## Point defects in crystals that contain silicon: maximum atomic spin moment and maximum gap near the Fermi level

None of the numbers in this table were measured. They are the maximum atomic spin moment and maximum gap near the Fermi level of 8 point defects in crystals that contain silicon, computed with LAK in VASP 6.6.1. Before these calculations, each structure was relaxed with another method, PBEsol.

```
crystal    crystal structure                                                       defect  max. spin moment of an atom (μB)  max. gap near the Fermi level (eV)
VCoNiSi3                 R3m  Co-on-Si antisite (next to 3 Co and 1 Ni), cell of 24 atoms                             1.765                                 0.3
Si2SnO6                 C2/c                                 Sn vacancy, cell of 35 atoms                             0.885                                 3.3
Li2SiO3               Cmc2_1                                 Si vacancy, cell of 35 atoms                             0.778                                 4.5
Si2N2O                Cmc2_1                                   Sb-doped, cell of 30 atoms                             0.225                                 1.9
Si2GeN4                   Cc                                    B-doped, cell of 28 atoms                             0.108                                 4.3
Si3N4                 P6_3/m                                    S-doped, cell of 28 atoms                             0.101                                 1.9
Ge2SiN4                 Imma                   Ge vacancy (4-fold site), cell of 27 atoms                             0.090                                 2.0
Hf2SiSnO8              I-4m2                                    Y-doped, cell of 24 atoms                             0.082                                 4.1
```

The maximum gap near the Fermi level does not appear to follow the maximum atomic spin moment in any clear way for this set of crystals.